For 11 crystals of space group R3m that contain phosphorus we tabulate the band gaps. These are computed results, obtained with LDA (VWN) using FLEUR MaX-R8.1. The crystal structures had been relaxed beforehand with a different method, PBEsol. The column of mean atomic masses needs no calculation, since it comes straight from the formula.

```json
[
  {"crystal": "BiP", "band gap (eV)": 0.000, "mean atomic mass (u)": 119.98},
  {"crystal": "Cd2PCl", "band gap (eV)": 0.000, "mean atomic mass (u)": 72.81},
  {"crystal": "GaTlAsP", "band gap (eV)": 0.000, "mean atomic mass (u)": 95.00},
  {"crystal": "In2AsP", "band gap (eV)": 0.000, "mean atomic mass (u)": 83.88},
  {"crystal": "Al2SbP", "band gap (eV)": 0.312, "mean atomic mass (u)": 51.67},
  {"crystal": "GaInP2", "band gap (eV)": 0.541, "mean atomic mass (u)": 61.62},
  {"crystal": "K4CdAsP", "band gap (eV)": 0.637, "mean atomic mass (u)": 53.53},
  {"crystal": "AlBPN", "band gap (eV)": 0.693, "mean atomic mass (u)": 20.69},
  {"crystal": "Ga2AsP", "band gap (eV)": 0.824, "mean atomic mass (u)": 61.34},
  {"crystal": "Al2AsP", "band gap (eV)": 1.276, "mean atomic mass (u)": 39.96},
  {"crystal": "GaAlP2", "band gap (eV)": 1.447, "mean atomic mass (u)": 39.66}
]
```

There is a tendency, rather than a strict rule, for a higher mean atomic mass to accompany a smaller band gap. One case running against this is Ga2AsP, whose mean atomic mass (61.34 u) exceeds that of Al2SbP (51.67 u) while its band gap (0.824 eV) is larger than that of Al2SbP (0.312 eV). Compare also Al2AsP with AlBPN. Of the two, Al2AsP has the higher mean atomic mass, 39.96 u as opposed to 20.69 u, and yet the larger band gap, 1.276 eV as opposed to 0.693 eV. Averaged over the 4 crystals that contain aluminium, the band gap is 0.932 eV. For the remaining crystals it is 0.286 eV.